**Maximum gap near the Fermi level and maximum atomic spin moment for point defects in crystals that contain antimony: calculated values**

Below, the maximum gap near the Fermi level and maximum atomic spin moment are listed for 7 point defects in crystals that contain antimony. These values were obtained from calculations with PBE in VASP. The crystal structures had been relaxed with PBEsol before these calculations were made.

```
crystal	crystal structure	defect	max. gap near the Fermi level (eV)	max. spin moment of an atom (μB)
Al2SbAs	R3m	Sb vacancy, cell of 27 atoms	0.79	0.046
GeSb2Te4	–	Cd-doped, sheet, cell of 28 atoms	0.43	0.068
GaBSbAs	R3m	Sb vacancy, cell of 27 atoms	0.53	0.107
Sb4Te2SeS3	–	Sn-doped, sheet, cell of 40 atoms	0.40	0.137
Na3SbO3	I-43m	P-doped, cell of 28 atoms	1.48	0.202
ScSbO4	I-4	6.25% F	1.72	0.227
SrSb2O6	P-31m	Sb vacancy, cell of 26 atoms	2.30	0.574
```

The maximum gap near the Fermi level and the maximum atomic spin moment broadly rise together: the crystals with a larger maximum gap near the Fermi level mostly have a larger maximum atomic spin moment. This does not hold for the Sb vacancy in Al2SbAs and Sn-doped Sb4Te2SeS3. The maximum gap near the Fermi level of the Sb vacancy in Al2SbAs is larger (0.79 eV against 0.40 eV), but its maximum atomic spin moment is smaller, at 0.046 μB against 0.137 μB.